Listed below are 6 chlorine-doped crystals together with their maximum atomic spin moment, distance to the site's neighbours and change in volume per atom. All values were obtained from PBEsol calculations performed in VASP.

```
crystal    crystal structure                      defect  max. spin moment of an atom (μB)  mean distance to neighbours (Å)  change in volume (%)
ZrO2                P4_2/nmc  Cl-doped, cell of 24 atoms                               0.3                             2.42                 7.565
Fe3PO7                   R3m  Cl-doped, cell of 33 atoms                               4.0                             2.05                 4.335
BiSbO4                  Cmmm  Cl-doped, cell of 24 atoms                               0.2                             2.52                 2.354
Mn6Ni16P7              Fm-3m  Cl-doped, cell of 29 atoms                               3.4                             2.23                 0.709
MgCr5Se8               F-43m  Cl-doped, cell of 28 atoms                               3.7                             2.54                 0.246
Li3NbS4                P-43m  Cl-doped, cell of 32 atoms                               0.5                             2.63                 0.079
```

Of the crystals listed, Cl-doped Li3NbS4 has the largest distance to the site's neighbours (2.63 Å) and Cl-doped Fe3PO7 the smallest (2.05 Å). A larger change in volume per atom goes, for most of the crystals, with a smaller distance to the site's neighbours. Cl-doped ZrO2 and Cl-doped Fe3PO7 run against the tendency: with a change in volume per atom of 7.565 % against 4.335 %, Cl-doped ZrO2 has the larger change in volume per atom, whereas its distance to the site's neighbours, 2.42 Å against 2.05 Å, is larger.